I ran PBE calculations in CP2K for 8 crystals of three elements. The table gives their formation energy and volume per atom. The mean atomic mass column comes straight from the formula, not from any calculation.

\begin{tabular}{lrrrr}
\hline
crystal & structure & formation energy (eV/atom) & volume per atom (Å³) & mean atomic mass (u) \\
\hline
SiSnC8 & Cm & 0.8027 & 8.4 & 24.29 \\
VMoO5 & I4mm & -1.9851 & 16.8 & 32.41 \\
ScNbO4 & I-4m2 & -3.0341 & 13.5 & 33.64 \\
ScTaO4 & Cmc2\_1 & -3.1440 & 12.9 & 48.32 \\
NiPdP & P-62m & -0.4485 & 12.9 & 65.36 \\
WSiGe & Cmcm & -0.0694 & 14.5 & 94.85 \\
CoAuAs2 & P-3m1 & -0.0093 & 17.2 & 101.44 \\
Ta3SbSe10 & P4mm & -0.1373 & 44.3 & 103.88 \\
\hline
\end{tabular}

- Ta3SbSe10 comes out with the largest volume per atom, 44.3 Å³. At the other end is SiSnC8, with 8.4 Å³.
- Crystals with a higher mean atomic mass mostly have a larger volume per atom as well. It is a tendency, not a strict rule.
- Against this, NiPdP has a higher mean atomic mass than VMoO5 (65.36 u against 32.41 u). Its volume per atom, 12.9 Å³, is smaller than that of VMoO5, 16.8 Å³.